The 9 crystals of space group P6_3/m below are listed with their density and volume per atom, computed by PBEsol in VASP 6.6.1. Mean atomic masses are derived from the formulas, not from the calculations.

```
crystal   mean atomic mass (u)  density (g/cm³)  volume per atom (Å³)
SiN2O7                    16.8              2.9                   9.7
SiP2O7                    20.2              2.9                  11.7
SiAs2O7                   29.0              3.7                  13.0
Ge3P4                     48.8              3.5                  23.0
BBr3                      62.6              3.8                  27.7
GdCl3                     65.9              4.7                  23.5
Ge3Sb4                   100.7              5.1                  32.6
TlMo3Se3                 104.2              7.9                  21.9
Nb3Te4                   112.7              7.4                  25.2
```

- The volume per atom is largest for Ge3Sb4 and smallest for SiN2O7, at 32.6 Å³ and 9.7 Å³ respectively.
- The table shows a broad positive relation between volume per atom and mean atomic mass: a larger volume per atom usually accompanies a higher mean atomic mass.
- A deviation: BBr3 has volume per atom 27.7 Å³ and mean atomic mass 62.6 u, while TlMo3Se3 has volume per atom 21.9 Å³ and mean atomic mass 104.2 u. Although the volume per atom of BBr3 is larger, its mean atomic mass is lower.
- Mean volume per atom: 11.5 Å³ for the 3 crystals that contain oxygen, 25.6 Å³ for the rest.
- Values of volume per atom along a group: SiN2O7 9.7 Å³, SiP2O7 11.7 Å³, SiAs2O7 13.0 Å³. Each step down the group increases the volume per atom.